Young's modulus and formation energy of crystals of two elements, calculated values

The following table holds 8 crystals of two elements together with their Young's modulus and formation energy, all calculated by me with r2SCAN+rVV10 in the unnamed code.

\begin{tabular}{lrrr}
\hline
crystal & structure & Young's modulus (GPa) & formation energy (eV/atom) \\
\hline
BN & rock salt & 780.50 & 0.474 \\
FeCo & CsCl type & 296.10 & -0.232 \\
ZrC & zinc blende & 110.24 & -0.434 \\
SiSn & Imm2 & 80.81 & 0.218 \\
MoTe2 & CdI2 type & 58.18 & -0.116 \\
VTe2 & P6\_3/mmc & 47.53 & -0.409 \\
CdI2 & R-3m & 24.27 & -0.980 \\
CO2 & Pa-3 & 15.44 & -1.408 \\
\hline
\end{tabular}

Crystals with a higher Young's modulus mostly have a higher formation energy as well. One counterexample is FeCo compared with SiSn. Its Young's modulus is higher (296.10 GPa versus 80.81 GPa), while its formation energy is lower (-0.232 eV/atom versus 0.218 eV/atom). The Young's modulus ranges from 15.44 GPa for CO2 up to 780.50 GPa for BN.